**Table of net spin moment per atom and mean nearest-neighbour distance for films with (100) faces**

This section reports calculated values of the net spin moment per atom and mean nearest-neighbour distance for 11 films with (100) faces. All calculations were carried out in VASP at the PBEsol level.

| crystal | crystal structure | film | net moment per atom (μB) | mean nearest-neighbour distance (Å) |
|---|---|---|---|---|
| TaVO4(100) | I-4m2 | 5.8 Å | 0.29 | 1.89 |
| Co2C(100) | Pnnm | 8.6 Å | 0.27 | 1.86 |
| LaCoCuGe2(100) | I-4m2 | 8.3 Å | 0.05 | 2.45 |
| MnAs(100) | Pnma | 8.1 Å | 1.34 | 2.41 |
| TiMnSi2(100) | Pmn2_1 | 3.8 Å | 0.47 | 2.41 |
| VO2(100) | rutile | 6.8 Å | 0.33 | 1.83 |
| GdFe2Ge2(100) | I4/mmm | 8.0 Å | 1.95 | 2.43 |
| FeMoSi2(100) | P2_1 | 9.3 Å | 0.26 | 2.35 |
| NaNiO2(100) | C2/m | 7.5 Å | 0.25 | 1.94 |
| AlCoRu(100) | I4mm | 4.3 Å | 0.50 | 2.44 |
| NbVN2(100) | Imm2 | 5.7 Å | 0.23 | 2.02 |

Among the entries, GdFe2Ge2(100) has the largest net spin moment per atom, at 1.95 μB, and LaCoCuGe2(100) has the smallest net spin moment per atom, at 0.05 μB. Knowledge of the net spin moment per atom of a crystal in this table gives little indication of its mean nearest-neighbour distance.